Table: formation energy, density and density of states near the Fermi level for crystals of four elements

Below are calculated formation energy, density and density of states near the Fermi level for 11 crystals of four elements. The method throughout is r2SCAN, and the code is VASP.

| crystal | structure | formation energy (eV/atom) | density (g/cm³) | DOS within 0.2 eV of the Fermi level (states/eV per atom) |
|---|---|---|---|---|
| K2SnPbH6 | P4/mmm | 0.0782 | 4.0 | 0.09 |
| Al4InSb4N | R3m | −0.0708 | 4.5 | 0.11 |
| FeCu3Se2S2 | Cmm2 | −0.3428 | 4.9 | 0.39 |
| GaIn2Te2Se | Immm | −0.3738 | 6.5 | 0.34 |
| TiNbWSi6 | P2 | −0.4493 | 6.5 | 0.32 |
| NiPd3Pt2Ge3 | Pm | −0.4565 | 12.4 | 0.23 |
| TiTaVB3 | Imm2 | −0.5348 | 7.7 | 0.26 |
| HfCoNiSi2 | Cccm | −0.7353 | 8.9 | 0.52 |
| Hf2Nb2CN3 | R-3m | −1.4016 | 10.9 | 0.33 |
| Zr2Hf2CN3 | R-3m | −1.8211 | 10.2 | 0.28 |
| ZrHfTi2N4 | P4mm | −1.9450 | 8.1 | 0.39 |

The density ranges from 4.0 g/cm³ for K2SnPbH6 up to 12.4 g/cm³ for NiPd3Pt2Ge3. On the whole, the density goes down as the formation energy goes up. Expect some exceptions. For NiPd3Pt2Ge3 and ZrHfTi2N4 the rule breaks down. The formation energy is −0.4565 eV/atom for NiPd3Pt2Ge3 and −1.9450 eV/atom for ZrHfTi2N4, while the density is 12.4 g/cm³ for NiPd3Pt2Ge3 and 8.1 g/cm³ for ZrHfTi2N4, so the density of NiPd3Pt2Ge3 is higher. If we take only the 4 crystals that contain hafnium, the density averages 9.5 g/cm³. Over the remaining crystals it averages 6.6 g/cm³.